Crystals that contain tin: volume per atom, formation energy and band gap

Here is a table of 10 crystals that contain tin with their volume per atom, formation energy and band gap, all calculated with GAM in VASP.

| crystal | structure | volume per atom (Å³) | formation energy (eV/atom) | band gap (eV) |
|---|---|---|---|---|
| BaCaSnO4 | Cmc2_1 | 15.878 | −2.07 | 2.4 |
| CaSnO3 | I4/mcm | 13.139 | −1.95 | 2.1 |
| BaSnPbO4 | Cmc2_1 | 17.160 | −1.63 | 2.7 |
| ZnSnO3 | I4/mcm | 12.429 | −1.08 | 0.5 |
| InPd6Sn | Fm-3m | 16.953 | −0.57 | 0.0 |
| NiPt2Sn | P4/mmm | 15.609 | −0.48 | 0.0 |
| TiPtSn | half-Heusler | 20.564 | −0.38 | 0.5 |
| InNi6Sn | P-6m2 | 13.122 | −0.24 | 0.0 |
| SiSn3 | I-42d | 25.516 | 0.35 | 0.0 |
| InCo4Sn2Sb | I4/mmm | 17.375 | 0.65 | 0.0 |

If you compare band gaps and formation energies, the crystals with the larger band gaps mostly have the lower formation energies. TiPtSn and InPd6Sn are a case where the trend breaks. Although TiPtSn has the larger band gap, at 0.5 eV versus 0.0 eV, its formation energy is higher, at −0.38 eV/atom versus −0.57 eV/atom. The 4 crystals that contain oxygen have a mean formation energy of −1.68 eV/atom, while the rest average −0.11 eV/atom. The highest formation energy in the table belongs to InCo4Sn2Sb (0.65 eV/atom), and the lowest to BaCaSnO4 (−2.07 eV/atom).

Calculations of this kind do not tell us whether all of these crystals can actually be made, and some of them exist only on paper.